## Films that contain titanium: surface energy and mean nearest-neighbour distance

We ran rigid-ion Morse calculations in LAMMPS for 8 films that contain titanium, and the table gives their surface energy and mean nearest-neighbour distance.

| crystal | crystal structure | film | surface energy (J/m²) | mean nearest-neighbour distance (Å) |
|---|---|---|---|---|
| TiSiO4(010) | Cmmm | 9.4 Å | 1.8 | 1.81 |
| TiGeO4(100) | Pmn2_1 | 7.3 Å | 2.4 | 1.81 |
| TiSnO4(100) | Pmn2_1 | 7.7 Å | 2.3 | 1.90 |
| ZrTiO4(100) | I-4m2 | 5.9 Å | 1.7 | 1.90 |
| MgTiO3(11-20) | R3c | 10.1 Å | 1.8 | 1.91 |
| TiO2(001) | I4_1/amd | 7.3 Å | 1.3 | 1.92 |
| TiZnO3(0001) | R-3 | 9.4 Å | 1.0 | 1.93 |
| SrCaTi2O6(100) | I-42m | 5.4 Å | 1.3 | 1.97 |

The mean nearest-neighbour distance and the surface energy tend to move in opposite directions: a larger mean nearest-neighbour distance usually comes with a lower surface energy. TiSnO4(100) and TiSiO4(010) go against this. The mean nearest-neighbour distance is 1.90 Å for TiSnO4(100) and 1.81 Å for TiSiO4(010), while the surface energy is 2.3 J/m² for TiSnO4(100) and 1.8 J/m² for TiSiO4(010), so TiSnO4(100) has the higher surface energy despite its larger mean nearest-neighbour distance.